We ran PBE calculations in GPAW on 11 films that contain magnesium and collected their ionisation energy, minimum direct gap and surface energy in the table below.

| crystal | crystal structure | film | ionisation energy (eV) | minimum direct gap (eV) | surface energy (J/m²) |
|---|---|---|---|---|---|
| CaMgF4(010) | Cmmm | 7.1 Å | 8.52 | 6.0 | 0.435 |
| MgZnSeS(11-20) | P3m1 | 4.0 Å | 6.38 | 3.1 | 0.280 |
| MgZn4CdO6(010) | Cm | 10.0 Å | 6.34 | 1.4 | 0.858 |
| Mg3Se2S(11-20) | P3m1 | 8.3 Å | 6.24 | 2.9 | 0.458 |
| MgZn3Se2S2(11-20) | P3m1 | 4.0 Å | 6.14 | 2.9 | 0.264 |
| MgZn3O4(11-20) | P3m1 | 6.6 Å | 5.92 | 1.8 | 0.987 |
| MgSiP2(010) | Pna2_1 | 12.1 Å | 5.62 | 1.8 | 0.652 |
| MgZn2CdTe4(010) | Cm | 11.2 Å | 5.36 | 1.7 | 0.240 |
| MgSe(110) | rock salt | 11.7 Å | 5.02 | 1.2 | 0.678 |
| MgSnN2(11-20) | P-6m2 | 3.7 Å | 4.78 | 0.7 | 0.991 |
| Mg2ZnCdO4(110) | P4mm | 11.1 Å | 4.72 | 1.6 | 0.521 |

Of all the entries, CaMgF4(010) has the largest minimum direct gap, at 6.0 eV, and MgSnN2(11-20) has the smallest, at 0.7 eV. The ionisation energy and the minimum direct gap mostly rise together here, with a few crystals out of step. For MgZn4CdO6(010) and MgSiP2(010) the rule breaks down. The ionisation energy is 6.34 eV for MgZn4CdO6(010) and 5.62 eV for MgSiP2(010), while the minimum direct gap is 1.4 eV for MgZn4CdO6(010) and 1.8 eV for MgSiP2(010), so the minimum direct gap of MgZn4CdO6(010) is smaller. MgSe(110) and Mg2ZnCdO4(110) are another exception: MgSe(110) has the higher ionisation energy (5.02 eV against 4.72 eV), yet its minimum direct gap is smaller (1.2 eV against 1.6 eV).